We used CP2K 2026.2 with PBE to calculate the formation energy, density and mean nearest-neighbour distance of 15 crystals of three elements, and the table summarizes what came out. The mean atomic mass needs no calculation, as it follows from the formula alone.

| crystal | formation energy (eV/atom) | density (g/cm³) | mean atomic mass (u) | mean nearest-neighbour distance (Å) |
|---|---|---|---|---|
| NaRhO2 (R-3m) | −1.11 | 5.809 | 39.47 | 2.1753 |
| ZnNi3C (Pm-3m) | −0.07 | 7.777 | 50.69 | 2.0480 |
| GaIn3O6 (R-3) | −1.54 | 6.456 | 51.02 | 2.0840 |
| GaInN2 (P-6m2) | 0.11 | 6.384 | 53.14 | 2.0871 |
| RuWO4 (Pmmm) | −1.49 | 8.758 | 58.15 | 1.9579 |
| TaNbS5 (Amm2) | −0.65 | 4.167 | 62.02 | 2.3933 |
| WMo2N3 (P6_3/mmc) | −0.42 | 11.466 | 69.63 | 2.1699 |
| Zr3PtSi4 (Pm) | −0.70 | 6.887 | 72.64 | 2.5530 |
| Hf3NbC4 (Pm-3m) | −0.96 | 11.547 | 84.55 | 2.2995 |
| La3SeS2 (Immm) | −2.09 | 5.819 | 93.30 | 2.9472 |
| InAlSb2 (Ima2) | −0.15 | 4.793 | 96.33 | 2.7455 |
| YIr2Si2 (I4/mmm) | −1.07 | 10.640 | 105.90 | 2.5501 |
| NbWMo2 (P2/m) | −0.06 | 11.818 | 117.16 | 2.7622 |
| Ir3Pb2Se2 (R-3m) | 0.05 | 12.756 | 164.14 | 2.6115 |
| Ta2HgMo (Heusler) | 0.33 | 15.120 | 164.61 | 2.8637 |

The mean atomic mass and the mean nearest-neighbour distance broadly rise together: a higher mean atomic mass usually comes with a larger mean nearest-neighbour distance. RuWO4 and NaRhO2 run against this tendency. Although the mean atomic mass of RuWO4 is higher, 58.15 u as against 39.47 u, its mean nearest-neighbour distance (1.9579 Å) is smaller than that of NaRhO2 (2.1753 Å).